For 13 crystals that contain gallium, we calculated the formation energy, shear modulus and elastic constant C13. The calculations used SevenNet-0 and were carried out in SevenNet 0.13.0.

```
crystal,formation energy (eV/atom),shear modulus (GPa),C13 (GPa)
Ga2In3P5 (R3m),-0.269,26.6,40.30
AlGa3In2P6 (P3m1),-0.368,28.7,43.88
AlGaCoRu (P4mm),-0.513,59.2,170.61
GaInBAs3 (P3m1),0.046,21.9,44.25
Ga2SbAs (P-4m2),-0.225,18.0,36.49
Al4GaInN6 (P3m1),-0.981,90.4,109.48
GaAgSn2O6 (R3),-1.371,46.7,84.65
LiGaS2 (R3m),-0.915,14.2,9.08
Ga2In3Sb2As3 (R3m),-0.191,16.5,29.96
Sc2AlGaN4 (P4/mmm),-1.238,139.1,115.24
Ti2GaCuO6 (R3),-2.287,51.7,96.99
Al2Ga5As6P (R3m),-0.408,29.2,40.71
Hf4AlGaC2 (P-6m2),-0.755,53.3,100.06
```

- In most cases, the crystals with the higher elastic constant C13 also show the higher shear modulus.
- GaInBAs3 and Al2Ga5As6P go against this tendency. GaInBAs3 has the higher elastic constant C13, 44.25 GPa against 40.71 GPa. Yet its shear modulus is lower, 21.9 GPa against 29.2 GPa.
- The elastic constant C13 is highest for AlGaCoRu (170.61 GPa) and lowest for LiGaS2 (9.08 GPa).
- The mean elastic constant C13 comes to 96.66 GPa for the 6 crystals that contain aluminium. It comes to 48.82 GPa for all the others.